### Calculated maximum gap near the Fermi level and distance to the site's neighbours of point defects in crystals that contain nitrogen

The table lists the maximum gap near the Fermi level and distance to the site's neighbours of 11 point defects in crystals that contain nitrogen, calculated with PBEsol in the unnamed plane-wave code.

```json
[
  {"crystal": "Y6AlInN8", "crystal structure": "C2/m", "defect": "6.25% C", "max. gap near the Fermi level (eV)": 0.3, "mean distance to neighbours (Å)": 2.378},
  {"crystal": "Y3ScAl4In4N12", "crystal structure": "P3m1", "defect": "C-doped, cell of 24 atoms", "max. gap near the Fermi level (eV)": 1.2, "mean distance to neighbours (Å)": 2.317},
  {"crystal": "Sc6InN7", "crystal structure": "C2/m", "defect": "O-doped, cell of 28 atoms", "max. gap near the Fermi level (eV)": 0.5, "mean distance to neighbours (Å)": 2.298},
  {"crystal": "Ba3ZnN2O", "crystal structure": "P4/mmm", "defect": "Se-doped, cell of 28 atoms", "max. gap near the Fermi level (eV)": 0.3, "mean distance to neighbours (Å)": 2.211},
  {"crystal": "Mg3BN3", "crystal structure": "P4/mmm", "defect": "O-doped, cell of 56 atoms", "max. gap near the Fermi level (eV)": 0.3, "mean distance to neighbours (Å)": 2.179},
  {"crystal": "SiN2", "crystal structure": "Pa-3", "defect": "W-doped, cell of 48 atoms", "max. gap near the Fermi level (eV)": 2.3, "mean distance to neighbours (Å)": 2.034},
  {"crystal": "Ga3AlN4", "crystal structure": "Cm", "defect": "Zn-doped, cell of 32 atoms", "max. gap near the Fermi level (eV)": 2.2, "mean distance to neighbours (Å)": 1.993},
  {"crystal": "AlN", "crystal structure": "wurtzite", "defect": "2.78% C", "max. gap near the Fermi level (eV)": 3.4, "mean distance to neighbours (Å)": 1.955},
  {"crystal": "GeN2", "crystal structure": "Pa-3", "defect": "Se-doped, cell of 24 atoms", "max. gap near the Fermi level (eV)": 1.1, "mean distance to neighbours (Å)": 1.785},
  {"crystal": "Al2GaB2N5", "crystal structure": "R3m", "defect": "Si-doped, cell of 40 atoms", "max. gap near the Fermi level (eV)": 2.7, "mean distance to neighbours (Å)": 1.745},
  {"crystal": "CuBC4N4", "crystal structure": "P-43m", "defect": "As-doped, cell of 40 atoms", "max. gap near the Fermi level (eV)": 2.7, "mean distance to neighbours (Å)": 1.649}
]
```

As a rule, though not without exception, the crystals with a larger distance to the site's neighbours show a smaller maximum gap near the Fermi level. C-doped Y3ScAl4In4N12 and O-doped Mg3BN3 run against this tendency. The distance to the site's neighbours of C-doped Y3ScAl4In4N12 is larger (2.317 Å against 2.179 Å), yet its maximum gap near the Fermi level is larger (1.2 eV against 0.3 eV). The distance to the site's neighbours ranges from 1.649 Å for As-doped CuBC4N4 to 2.378 Å for Y6AlInN8 with 6.25% C.